# Computed maximum atomic spin moment and gap between filled and empty levels of point defects in crystals that contain hafnium

The table below lists maximum atomic spin moment and gap between filled and empty levels for 6 point defects in crystals that contain hafnium. All values were calculated with mBJ in VASP. All geometries come from a prior relaxation with r2SCAN.

\begin{tabular}{lrrrr}
\hline
crystal & crystal structure & defect & max. spin moment of an atom (μB) & gap between filled and empty levels (eV) \\
\hline
Ba4Zr2HfTiO12 & I4mm & 8.33\% N & 0.6 & 2.434 \\
HfO2 & P2\_1/c & 25\% Cd & 0.7 & 0.792 \\
Hf2SiGeO8 & I-4 & La-doped, cell of 24 atoms & 0.4 & 0.280 \\
ZrHfGe2O8 & P422 & Y-doped, cell of 48 atoms & 0.1 & 0.000 \\
Ba2HfTiO6 & Fm-3m & Ga-doped, cell of 40 atoms & 0.1 & 0.000 \\
Zr3HfO8 & P-4m2 & 8.33\% Y & 0.1 & 0.000 \\
\hline
\end{tabular}

In most cases, a larger maximum atomic spin moment goes with a larger gap between filled and empty levels. HfO2 with 25% Cd and Ba4Zr2HfTiO12 with 8.33% N go against this. HfO2 with 25% Cd has the larger maximum atomic spin moment (0.7 μB against 0.6 μB), yet its gap between filled and empty levels is smaller: 0.792 eV against 2.434 eV.